# Crystals of two elements, calculated density and volume per atom

10 crystals of two elements. Columns: density and volume per atom. Values calculated with PBEsol+D4, run in VASP 6.6.1. Mean atomic mass is not a calculated result. It follows from the formula.

| crystal | density (g/cm³) | mean atomic mass (u) | volume per atom (Å³) |
|---|---|---|---|
| MgH2 (fluorite) | 1.69 | 8.77 | 8.6 |
| BN (R3m) | 2.38 | 12.41 | 8.7 |
| Al2O3 (P-3m1) | 3.01 | 20.39 | 11.2 |
| SnO2 (P4_2/mnm) | 6.91 | 50.24 | 12.1 |
| LiCl (rock salt) | 2.21 | 21.20 | 15.9 |
| MnSb (NiAs type) | 8.07 | 88.35 | 18.2 |
| TaTe (CsCl type) | 13.48 | 154.27 | 19.0 |
| SiTe (P6/mmm) | 5.69 | 77.84 | 22.7 |
| EuS (rock salt) | 6.69 | 92.01 | 22.9 |
| Mg3Sb2 (P-3m1) | 4.16 | 63.29 | 25.3 |

Where the mean atomic mass is higher, the volume per atom is mostly larger too. Counterexample: mean atomic mass of TaTe is higher than that of Mg3Sb2 (154.27 u, 63.29 u), yet the volume per atom of TaTe is smaller (19.0 Å³, 25.3 Å³). The largest volume per atom belongs to Mg3Sb2 (25.3 Å³) and the smallest to MgH2 (8.6 Å³).